The table below lists the longitudinal speed of sound and elastic constant C11 of 9 crystals of space group Fm-3m, calculated with PET-OMAD-S in UPET 0.3.1.

```
crystal    longitudinal speed of sound (km/s)  C11 (GPa)
WMoO6                                    8.20     580.54
Sr6BiAsN2                                4.34     106.91
Sr6BiSbN2                                4.51     113.03
Cs2NaYF6                                 3.70      60.80
NaTl2RhF6                                3.17      85.24
LiPd7                                    4.67     206.32
Sr6BiPN2                                 4.50     112.10
K2TaPO6                                  8.27     415.12
K2TaSbO6                                 7.21     379.62
```

Crystals with a higher elastic constant C11 tend to have a higher longitudinal speed of sound as well, although the trend is not strict. Compare WMoO6 with K2TaPO6. The elastic constant C11 is 580.54 GPa for WMoO6 and 415.12 GPa for K2TaPO6, so it is higher for WMoO6, yet the longitudinal speed of sound of WMoO6, 8.20 km/s, is lower than the 8.27 km/s of K2TaPO6. For Sr6BiPN2 4.50 km/s, Sr6BiAsN2 4.34 km/s, Sr6BiSbN2 4.51 km/s, with one element exchanged down the periodic table, the longitudinal speed of sound is not monotonic. For the 3 crystals that contain oxygen, the longitudinal speed of sound averages 7.89 km/s. The remaining crystals average 4.15 km/s. The highest longitudinal speed of sound in the table belongs to K2TaPO6 (8.27 km/s), and the lowest to NaTl2RhF6 (3.17 km/s).